Calculated values of density and minimum direct gap for 6 crystals that contain fluorine follow. Method: PBE+D3(BJ). Program: the unnamed code. The formula, not the calculation, gives the mean atomic mass.

```json
[
  {"crystal": "Ta2PdP3F3", "structure": "Cm", "mean atomic mass (u)": 68.69, "density (g/cm³)": 7.15, "minimum direct gap (eV)": 0.33},
  {"crystal": "CaBiS2F", "structure": "P4/nmm", "mean atomic mass (u)": 66.44, "density (g/cm³)": 5.21, "minimum direct gap (eV)": 0.80},
  {"crystal": "Li2AuF5", "structure": "Cmcm", "mean atomic mass (u)": 38.23, "density (g/cm³)": 4.32, "minimum direct gap (eV)": 1.41},
  {"crystal": "SnBr2F2", "structure": "Cmmm", "mean atomic mass (u)": 63.30, "density (g/cm³)": 3.72, "minimum direct gap (eV)": 1.27},
  {"crystal": "TiBr2F2", "structure": "Cmmm", "mean atomic mass (u)": 49.13, "density (g/cm³)": 3.31, "minimum direct gap (eV)": 0.69},
  {"crystal": "TiF4", "structure": "I4/mmm", "mean atomic mass (u)": 24.77, "density (g/cm³)": 3.18, "minimum direct gap (eV)": 3.06}
]
```

Of these crystals, TiF4 has the largest minimum direct gap, at 3.06 eV, and Ta2PdP3F3 the smallest minimum direct gap, at 0.33 eV. Crystals with a higher mean atomic mass mostly have a smaller minimum direct gap. The tendency fails for CaBiS2F compared with TiBr2F2: mean atomic mass 66.44 u against 49.13 u, yet minimum direct gap 0.80 eV against 0.69 eV, so its minimum direct gap is larger despite its higher mean atomic mass.